**Results for crystals that contain phosphorus: Debye temperature, longitudinal speed of sound, elastic constant C44 and maximum zone-centre phonon frequency without LO shift**

This table holds calculated Debye temperature, longitudinal speed of sound, elastic constant C44 and maximum zone-centre phonon frequency without LO shift for 14 crystals that contain phosphorus, obtained with PET-OMat-S+D3(BJ) in UPET.

```
crystal        structure  elastic Debye temperature (K)  longitudinal speed of sound (km/s)  C44 (GPa)  max. phonon at Γ, no LO shift (cm⁻¹)
B4AsP3               R3m                         894.92                                9.67        132                                807.00
ZrTiCo2P2          P-4m2                         559.22                                7.19         99                                403.57
B4Sb2AsP           I-42m                         568.84                                6.81        120                                710.39
LiZnP       half-Heusler                         540.03                                6.42         69                                396.94
NbRuP       half-Heusler                         408.45                                6.34         90                                282.94
BaNb2P2O11          R-3m                         478.03                                6.13         49                               1135.89
AlInP2             P-4m2                         367.99                                5.80         49                                418.91
Al2GaSbP2           P3m1                         346.27                                5.48         28                                431.97
GaInP2              P3m1                         336.24                                5.18         32                                366.49
InP             wurtzite                         288.88                                4.71         26                                327.93
InP          zinc blende                         284.24                                4.69         41                                296.24
ZnAgPS4              I-4                         234.86                                3.97         20                                522.96
In8As7P               R3                         232.27                                3.84         26                                300.20
Ba2PI               R-3m                         174.13                                3.20         18                                207.22
```

A higher longitudinal speed of sound tended to go with a higher Debye temperature. This did not hold for ZrTiCo2P2 and B4Sb2AsP. ZrTiCo2P2 had a higher longitudinal speed of sound (7.19 km/s, against 6.81 km/s for B4Sb2AsP), and yet its Debye temperature was lower: 559.22 K against 568.84 K.

Across the table, the 3 crystals that contain arsenic had a mean Debye temperature of 565.34 K, and the others one of 365.30 K. Of all entries, the Debye temperature was highest for B4AsP3 (894.92 K) and lowest for Ba2PI (174.13 K).